Calculations with SevenNet-0 in SevenNet provide the density, volume per atom and formation energy of 8 crystals of space group I4/mcm, which are set out in the table below. Whereas the other quantities were calculated, the mean atomic mass is obtained directly from the formula of each crystal.

```
crystal  density (g/cm³)  volume per atom (Å³)  formation energy (eV/atom)  mean atomic mass (u)
YAlO3              5.263                 10.34                       -3.30                    33
AlBiO3             8.596                 10.97                       -2.09                    57
GaInO3             6.783                 11.39                       -1.49                    47
SrTiO3             4.973                 12.25                       -3.18                    37
SrTaO3             7.812                 13.46                       -2.89                    63
SrHfO3             7.491                 13.93                       -3.43                    63
Pt3Ge             17.372                 15.72                       -0.32                   164
CsAgF3             5.196                 19.03                       -1.85                    60
```

Of all the crystals listed, Pt3Ge shows the highest density (17.372 g/cm³), while the lowest density belongs to SrTiO3 (4.973 g/cm³). Looking across the table, the density is mostly higher where the mean atomic mass is higher, even if this does not hold for every pair of crystals.

SrHfO3 runs against this tendency: its mean atomic mass of 63 u is higher than that of AlBiO3 (57 u), yet its density, 7.491 g/cm³, is lower than the 8.596 g/cm³ found for AlBiO3. The lower density of SrHfO3 compared with AlBiO3, despite its heavier atoms, follows from the volume per atom, which is 13.93 Å³ for SrHfO3 and only 10.97 Å³ for AlBiO3.